For 12 crystals that contain gallium, the table gives the mean nearest-neighbour distance and band gap. These are calculated values, obtained with SCAN in VASP.

| crystal | mean nearest-neighbour distance (Å) | band gap (eV) |
|---|---|---|
| GaAl3N4 (R-3m) | 2.03 | 3.8 |
| Al6GaInN8 (C2/m) | 2.00 | 3.0 |
| Al3Ga2InP6 (Cm) | 2.37 | 1.8 |
| AlGaInN3 (Cm) | 1.94 | 1.7 |
| GaAlAs2 (P3m1) | 2.45 | 1.0 |
| GaIn3P4 (Pm) | 2.46 | 1.0 |
| Ga2SbP (P-4m2) | 2.47 | 0.3 |
| GaSbN2 (P3m1) | 2.01 | 0.2 |
| Ga5Sb2P3 (R3m) | 2.41 | 0.0 |
| TiGa2 (P6/mmm) | 2.60 | 0.0 |
| SrGa2Ag3 (P6/mmm) | 2.81 | 0.0 |
| GaInSb2 (P3m1) | 2.70 | 0.0 |

As a rule, the band gap is smaller where the mean nearest-neighbour distance is larger, with some exceptions. The trend does not hold for GaAl3N4 and AlGaInN3. With 2.03 Å against 1.94 Å, GaAl3N4 has the larger mean nearest-neighbour distance, and still its band gap, at 3.8 eV, is larger than that of AlGaInN3, at 1.7 eV.

In this table, SrGa2Ag3 has the largest mean nearest-neighbour distance, at 2.81 Å, and AlGaInN3 the smallest, at 1.94 Å. The mean nearest-neighbour distance of Al6GaInN8 (2.00 Å) is close to that of GaSbN2 (2.01 Å), yet their band gap differs clearly, at 3.0 eV and 0.2 eV.